The values in this table were calculated, not taken from elsewhere: band gaps for 6 crystals that contain silicon, from PBEsol runs in SIESTA. The geometries came from an earlier relaxation with r2SCAN. I took the mean atomic mass directly from the formula, as it did not come out of the calculations.

| crystal | structure | band gap (eV) | mean atomic mass (u) |
|---|---|---|---|
| HfSi2 | Cmcm | 0.000 | 78.2 |
| Si3GeSn2C4 | R3m | 0.000 | 44.2 |
| TaWSi2Ge2 | Amm2 | 0.000 | 94.4 |
| SiGe3 | C2/m | 0.437 | 61.5 |
| Si2Ge3SnC6 | Cm | 1.096 | 38.7 |
| SiGeO4 | P2 | 4.287 | 27.5 |

The band gap and the mean atomic mass tended to move in opposite directions: where the band gap was larger, the mean atomic mass was mostly lower. One exception was SiGe3: its band gap was larger than that of Si3GeSn2C4 (0.437 eV against 0.000 eV), yet its mean atomic mass was higher (61.5 u against 44.2 u).